Calculated values: lattice parameter a and density of crystals of the CsCl type that contain tellurium

Calculations with r2SCAN in VASP 6.6.1 supplied the lattice parameter a and density of the 6 crystals of the CsCl type that contain tellurium shown in the table. Mean atomic masses in the table follow from the formulas and are not outputs of the calculations.

| crystal | a (Å) | density (g/cm³) | mean atomic mass (u) |
|---|---|---|---|
| PbTe | 3.9883 | 8.763 | 167.4 |
| GaTe | 3.6854 | 6.546 | 98.7 |
| SnTe | 3.8870 | 6.964 | 123.2 |
| HgTe | 3.7923 | 9.992 | 164.1 |
| LaTe | 3.9444 | 7.211 | 133.3 |
| InTe | 3.8588 | 7.006 | 121.2 |

Among the crystals listed, PbTe has the largest lattice parameter a, at 3.9883 Å, and GaTe the smallest lattice parameter a, at 3.6854 Å. On the whole, the lattice parameter a increases with the mean atomic mass, though the trend admits exceptions. Take HgTe and SnTe. The mean atomic mass of HgTe is higher, 164.1 u against 123.2 u, but its lattice parameter a, 3.7923 Å, is smaller than that of SnTe, 3.8870 Å.